The table gives effective hole mass and minimum direct gap for 14 crystals that contain molybdenum, calculated with LDA in GPAW 26.7.0. The crystal structures were relaxed beforehand with PBE+D3(BJ). The mean atomic mass is not a calculated result but follows from the formula.

```
crystal     structure  mean atomic mass (u)  hole mass (mₑ)  minimum direct gap (eV)
WMo4S10            Cm                 59.22            0.67                    1.215
WMoS4              Pm                 68.01            0.67                    1.557
W2MoSe2S4          Cm                 83.31            0.69                    1.446
Mo4SeS7            Cm                 57.27            0.73                    1.369
W3MoSe4S4          Pm                 90.97            0.79                    1.154
Mo2Se3S            Cm                 76.81            0.85                    1.230
Mo2TeSeS2          Cm                 77.10            0.85                    1.206
W2Mo2Se5S3         Pm                 87.55            0.85                    1.097
MoSe2             R3m                 84.63            0.89                    1.522
Mo2TeSe3       Pmn2_1                 92.74            1.05                    0.810
Mo4Te3S5           Cm                 77.24            1.08                    0.896
WMoTeSe3         P2/m                107.38            1.12                    0.960
Mo2TeSe3         Pmm2                 92.74            1.13                    0.818
WMoTe4             Cm                131.70            1.45                    0.941
```

As a rule, though not in every case, the crystals with a larger effective hole mass also have a higher mean atomic mass. The tendency fails for Mo4Te3S5 and W3MoSe4S4: effective hole mass 1.08 mₑ against 0.79 mₑ, mean atomic mass 77.24 u against 90.97 u. The crystal with the larger effective hole mass, Mo4Te3S5, has the lower mean atomic mass. The tendency likewise fails for Mo2Se3S against W2MoSe2S4: a larger effective hole mass (0.85 mₑ against 0.69 mₑ) goes with a lower mean atomic mass (76.81 u against 83.31 u).

Some of these crystals exist only on paper, and calculations like these do not tell whether all of them can be made.